Results for films with (010) faces: electron affinity, band gap and ionisation energy

The table below lists the electron affinity, band gap and ionisation energy of 8 films with (010) faces, which I calculated with optB88-vdW in SIESTA. I should add that the structures themselves were relaxed earlier with PBE, not with the method used for these values.

| crystal | crystal structure | film | electron affinity (eV) | band gap (eV) | ionisation energy (eV) |
|---|---|---|---|---|---|
| Sc3InN4(010) | C2/m | 8.1 Å | 3.3 | 0.40 | 3.74 |
| AlGa2As3(010) | Imm2 | 12.2 Å | 4.1 | 1.09 | 5.21 |
| Al2GaP3(010) | Cc | 11.7 Å | 4.3 | 1.25 | 5.59 |
| SiGe5(010) | Imm2 | 6.1 Å, H-capped | 3.6 | 1.25 | 4.89 |
| Ta2O5(010) | Cmmm | 6.6 Å | 3.9 | 1.80 | 5.69 |
| MgZnO2(010) | Cm | 8.3 Å | 3.5 | 2.21 | 5.73 |
| TiO2(010) | Pbca | 9.3 Å | 5.3 | 2.61 | 7.95 |
| MgSiN2(010) | Pna2_1 | 16.2 Å | 2.5 | 3.11 | 5.59 |

Broadly, I see band gap and ionisation energy rising and falling together here, in the sense that a larger band gap tends to come with a higher ionisation energy. I would point to MgSiN2(010) and MgZnO2(010) as a case that goes against this. Although MgSiN2(010) has the larger band gap (3.11 eV, compared with 2.21 eV), its ionisation energy (5.59 eV) is lower than that of MgZnO2(010) (5.73 eV).